For this exercise, 11 crystals that contain silicon were calculated with PET-OMAD-S in UPET, and the table gives their Young's modulus, longitudinal speed of sound and bulk modulus.

```
crystal       structure  Young's modulus (GPa)  longitudinal speed of sound (km/s)  bulk modulus (GPa)
Zn2SiSnBi4          I-4                   45.1                               3.005               42.53
SiGe4Sn8Pb3        P3m1                   47.3                               3.285               42.82
Hf5Pt3Si8            Pm                  149.1                               4.462              147.24
MgSiSbAs     I2_12_12_1                   55.6                               4.490               50.93
Si4Ge6SnPb           Pm                   84.7                               4.589               62.53
Zr4SiC             Imma                   85.8                               4.661               81.11
Si2Ge3Sn          I-4m2                   81.3                               4.780               63.91
Si4Ge5Sn           Imm2                   96.9                               5.241               69.73
HfNiSi             Pnma                  250.7                               5.434              170.42
HfTiTa2Si8           Pm                  210.4                               5.822              148.06
ZrTiV2Si8          C222                  260.0                               7.893              148.16
```

Of the crystals in the table, HfNiSi has the highest bulk modulus, 170.42 GPa, and Zn2SiSnBi4 the lowest, 42.53 GPa. On the whole, a higher Young's modulus goes with a higher bulk modulus in this table. Not every pair follows this. Although Si4Ge6SnPb has a higher Young's modulus than Si2Ge3Sn (84.7 GPa against 81.3 GPa), its bulk modulus is lower (62.53 GPa against 63.91 GPa).